I calculated the mean nearest-neighbour distance and density of states near the Fermi level for 8 crystals of two elements with LDA, using CP2K 2026.2, and put the results in the table below. The values for mean atomic mass follow from the formula alone and weren't calculated.

| crystal | mean nearest-neighbour distance (Å) | mean atomic mass (u) | DOS within 0.2 eV of the Fermi level (states/eV per atom) |
|---|---|---|---|
| In3Te4 (R-3m) | 2.92 | 122.12 | 0.2 |
| ZrIn (P4/nmm) | 2.95 | 103.02 | 1.2 |
| MgTe2 (P6_3/mmc) | 2.84 | 93.17 | 0.2 |
| Ga4Ag (P-6m2) | 2.80 | 77.35 | 0.3 |
| Ti3Cu (Cu3Au type) | 2.74 | 51.79 | 1.6 |
| YP2 (P6/mmm) | 2.57 | 50.28 | 0.4 |
| Ge3C2 (Imm2) | 2.05 | 48.38 | 0.1 |
| Al2Cu (I4/mcm) | 2.49 | 39.17 | 0.3 |

The density of states near the Fermi level ranges from 0.1 states/eV per atom for Ge3C2 up to 1.6 states/eV per atom for Ti3Cu. I don't see any clear relation between the density of states near the Fermi level and the mean nearest-neighbour distance in this table.